### Computed change in volume per atom and distance to the site's neighbours for a set of point defects in crystals that contain nitrogen

Calculations with HSE06 in the unnamed plane-wave code gave the change in volume per atom and distance to the site's neighbours of 17 point defects in crystals that contain nitrogen, which the table reports.

```
crystal,crystal structure,defect,change in volume (%),mean distance to neighbours (Å)
HfN,rock salt,"Sb-doped, cell of 54 atoms",1.03,2.31
BaCuN,C2/c,"O-doped, cell of 36 atoms",-0.69,1.88
Mg3BN3,P6_3/mmc,"Ga-doped, cell of 56 atoms",1.54,1.73
SiN2,Pa-3,"Ti-doped, cell of 48 atoms",1.95,2.00
Hf2CN4,P-3m1,"Sn-doped, cell of 28 atoms",0.72,2.06
TiN,rock salt,"Pt-doped, cell of 54 atoms",1.32,2.30
CuPN2,I-42d,"Sn-doped, cell of 40 atoms",3.61,1.99
Sc8ZrN6,R-3,5.56% O,-0.16,2.26
Ca2NiN2,I4/mmm,"O-doped, cell of 30 atoms",-0.58,1.87
Ba6NO3F2,C2/m,"K-doped, cell of 36 atoms",0.11,2.91
AgCSN,Pnnm,6.25% Se,0.64,1.81
Si2N2O,Cmc2_1,12.5% Ru,3.40,1.90
Sc3InN,Pm-3m,"Ga-doped, cell of 35 atoms",-0.79,3.11
B7P2N5,R3m,14.3% Si,7.08,2.02
In8As5N3,I-4m2,"Te-doped, cell of 32 atoms",1.84,2.78
Ti2InN,P6_3/mmc,"B-doped, cell of 32 atoms",2.00,2.14
NbN,WC type,"Pt-doped, cell of 36 atoms",0.45,2.39
```

In this set, the distance to the site's neighbours does not follow the change in volume per atom in any clear way. B7P2N5 with 14.3% Si shows the largest change in volume per atom in the table, 7.08 %. The smallest change in volume per atom, -0.79 %, belongs to Ga-doped Sc3InN.